## Calculated change in volume per atom and maximum gap near the Fermi level of point defects in crystals that contain zinc

This table lists 7 point defects in crystals that contain zinc together with their change in volume per atom and maximum gap near the Fermi level, each computed with PBEsol+D3 as implemented in SIESTA.

\begin{tabular}{lrrrr}
\hline
crystal & crystal structure & defect & change in volume (\%) & max. gap near the Fermi level (eV) \\
\hline
ZnS & zinc blende & Cl-doped, cell of 32 atoms & 2.569 & 2.2 \\
ZnCd3Se2S2 & R3m & 12.5\% Cl & 1.761 & 0.8 \\
MgZnO2 & Pmn2\_1 & 12.5\% Al, +2\% biaxial strain in the (001) plane & 0.562 & 1.8 \\
MgZn4O5 & I-4m2 & 12.5\% Al & 0.040 & 1.2 \\
Zn3Cd5Se4S4 & Cm & 10\% Ga & 0.034 & 0.7 \\
Zn2Hg2SeS3 & P3m1 & Sb-doped, cell of 32 atoms & -0.002 & 0.2 \\
ZnO & wurtzite & 25\% N & -0.691 & 0.4 \\
\hline
\end{tabular}

On the whole, the data show a positive tendency, with a larger maximum gap near the Fermi level mostly found alongside a larger change in volume per atom. One exception is ZnCd3Se2S2 with 12.5% Cl relative to MgZnO2 with 12.5% Al. The change in volume per atom is 1.761 % for ZnCd3Se2S2 with 12.5% Cl and 0.562 % for MgZnO2 with 12.5% Al, but the maximum gap near the Fermi level of ZnCd3Se2S2 with 12.5% Cl, 0.8 eV, is smaller than the 1.8 eV of MgZnO2 with 12.5% Al.